# Crystals of space group P-62m: density and mean nearest-neighbour distance

This section collects density and mean nearest-neighbour distance for 9 crystals of space group P-62m. The values are results of PET-OMat-S calculations carried out with UPET 0.3.1. Only the mean atomic mass is not a calculated quantity here. It is fixed by the formula.

| crystal | density (g/cm³) | mean atomic mass (u) | mean nearest-neighbour distance (Å) |
|---|---|---|---|
| LiO | 2.26 | 11.5 | 1.780 |
| NaO | 2.52 | 19.5 | 1.964 |
| KO | 2.42 | 27.5 | 2.106 |
| TiCoSi | 5.76 | 45.0 | 2.419 |
| Ta6AsP5 | 11.28 | 109.6 | 2.532 |
| Hf3P2Se3 | 8.26 | 104.3 | 2.649 |
| TbInCu | 8.75 | 112.4 | 2.850 |
| BaLiP | 3.71 | 58.4 | 3.037 |
| Mg10CdPb | 3.36 | 46.9 | 3.168 |

Of all entries, LiO shows the smallest mean nearest-neighbour distance, 1.780 Å, and Mg10CdPb the largest, 3.168 Å. When the crystals are compared pairwise, the one with the larger mean nearest-neighbour distance mostly has the higher mean atomic mass too. An exception is found in Mg10CdPb and Ta6AsP5. The mean nearest-neighbour distance is 3.168 Å for Mg10CdPb and 2.532 Å for Ta6AsP5, so Mg10CdPb has the larger mean nearest-neighbour distance, while its mean atomic mass, 46.9 u, is lower than that of Ta6AsP5, 109.6 u.